We calculated the Debye temperature and shear modulus of 15 crystals that contain zinc. The method was PBE, and the runs were done in VASP 6.6.1.

```
crystal       structure  elastic Debye temperature (K)  shear modulus (GPa)
ZnTe        zinc blende                         217.10                   22
Zn2Be2SeS3         P3m1                         408.15                   39
Zn3CdSe2S2           Pm                         266.43                   25
ZnAg2SnO4          C2/m                         300.25                   32
Mg4ZnSe5           I4/m                         360.28                   40
Mg4ZnS5            I4/m                         512.76                   50
LuMgZn2         Heusler                         282.10                   37
ZnTe             P6_422                         229.38                   26
ZnHg2Te2S          P3m1                         112.34                    7
Zn3CdSe4          P-43m                         236.43                   22
Zn3Te2S           I-4m2                         245.63                   25
ZnTe             P6_222                         229.13                   26
Mg4ZnS5            C2/m                         509.36                   49
Sc2ZnN2F2         F-43m                         432.99                   37
SrZnSi3            I4mm                         349.15                   32
```

In the table, Mg4ZnS5 (I4/m) has the highest shear modulus. That value is 50 GPa. At the other end sits ZnHg2Te2S, with 7 GPa. Now compare the Debye temperature with the shear modulus. Crystals whose Debye temperature is higher mostly have a higher shear modulus too. This is a tendency, not a strict rule. Zn3CdSe2S2 and ZnTe (P6_422) break the pattern. The Debye temperature of Zn3CdSe2S2 is higher: 266.43 K against 229.38 K. But its shear modulus is lower: 25 GPa against 26 GPa. Now split the table. 4 crystals contain magnesium. Their mean shear modulus is 44 GPa. The others average 27 GPa.